We ran PBEsol calculations in FLEUR for 10 crystals that contain lead, and the table gives their minimum direct gaps. Before these calculations, the structures were relaxed with PBE. Unlike the other columns, the mean atomic mass comes from the formula and was not calculated.

```
crystal            minimum direct gap (eV)  mean atomic mass (u)
GePbCl4 (R-3m)                       3.021                 70.27
LuTaPb2O6 (R3)                       1.738                 86.63
GePbBr4 (C2/m)                       2.195                 99.91
RbPbIBr2 (P4/mmm)                    1.405                115.88
ZnPbTeSe (R3m)                       1.388                119.79
CdPb2Se3 (P-3m1)                     0.500                127.29
CdPbTeSe (P3m1)                      1.178                131.55
SnPbTe2 (R-3m)                       0.378                145.28
Pb5Te3SeS (I4mm)                     0.487                152.98
Pb2TeSe (P3m1)                       1.078                155.24
```

- No crystal here exceeds the minimum direct gap of GePbCl4, which is 3.021 eV, and none falls below that of SnPbTe2, which is 0.378 eV.
- Crystals with a larger minimum direct gap mostly have a lower mean atomic mass.
- Pb2TeSe and SnPbTe2 go against this. The minimum direct gap is 1.078 eV for Pb2TeSe and 0.378 eV for SnPbTe2, while the mean atomic mass is 155.24 u for Pb2TeSe and 145.28 u for SnPbTe2, so Pb2TeSe has the higher mean atomic mass despite its larger minimum direct gap.
- Averaged over the 5 crystals that contain tellurium, the minimum direct gap is 0.902 eV, against 1.772 eV for the rest.